This table holds maximum shift of a host atom and outward shift of the neighbours for 7 silicon vacancies in crystals that contain nitrogen, each obtained from PET-OMat-S calculations run in UPET 0.3.1.

| crystal | crystal structure | defect | max. shift of a host atom (Å) | mean outward shift of neighbours (Å) |
|---|---|---|---|---|
| Zr3Si3N8 | R3 | Si vacancy, cell of 27 atoms | 0.9 | 0.505 |
| SiGeSnN4 | Cm | Si vacancy (4-fold site), cell of 27 atoms | 1.5 | 0.386 |
| ZnSiN2 | R-3m | Si vacancy, cell of 27 atoms | 0.2 | 0.232 |
| Si2GeN4 | Cc | Si vacancy (site 1 of 2), cell of 27 atoms | 0.3 | 0.211 |
| Si3N4 | P6_3/m | Si vacancy, cell of 27 atoms | 0.2 | 0.146 |
| Si3Ge3N8 | P-6 | Si vacancy, cell of 27 atoms | 0.2 | 0.127 |
| Ge2SiN4 | Pm | Si vacancy (site 2 of 2), cell of 41 atoms | 0.2 | 0.119 |

The outward shift of the neighbours ranges from 0.119 Å for the Si vacancy in Ge2SiN4 to 0.505 Å for the Si vacancy in Zr3Si3N8. The maximum shift of a host atom and the outward shift of the neighbours tend to increase together across the table. The Si vacancy in SiGeSnN4 and the Si vacancy in Zr3Si3N8 go against this: the Si vacancy in SiGeSnN4 has the larger maximum shift of a host atom (1.5 Å against 0.9 Å), yet its outward shift of the neighbours is smaller, 0.386 Å against 0.505 Å.